For 15 crystals of space group Cmc2_1, the table gives the lattice parameter a and minimum optical phonon frequency as calculated in Quantum ESPRESSO 7.5 at the PBEsol level.

```
crystal    a (Å)  min. optical phonon at Γ (cm⁻¹)
Cs2Se3    7.7199                            23.76
RbKS3     7.3554                            50.20
Si2As2O  10.3907                            69.41
Li2SnO3  10.0444                            97.65
Ti2N2O   10.0163                           106.29
HfSi2C3   9.9481                           124.67
Na2SiO3  10.5239                           134.64
Ge2N2O    9.3455                           136.37
Si2SnC3   9.6872                           141.17
Al2O3     9.7185                           151.39
Si2N2O    8.9255                           178.61
NaSi2N3   9.4952                           196.27
Li2SiO3   9.3786                           202.83
Sc2AlN3  10.6437                           214.84
LiSi2N3   9.2274                           252.71
```

The minimum optical phonon frequency is highest for LiSi2N3, at 252.71 cm⁻¹, and lowest for Cs2Se3, at 23.76 cm⁻¹. No clear trend links the lattice parameter a to the minimum optical phonon frequency across these crystals. Similar lattice parameters a do not guarantee similar minimum optical phonon frequencies: Ge2N2O has 9.3455 Å and 136.37 cm⁻¹, LiSi2N3 has 9.2274 Å and 252.71 cm⁻¹. For the 6 entries that contain nitrogen, the mean minimum optical phonon frequency comes to 180.85 cm⁻¹. The other entries average 110.64 cm⁻¹.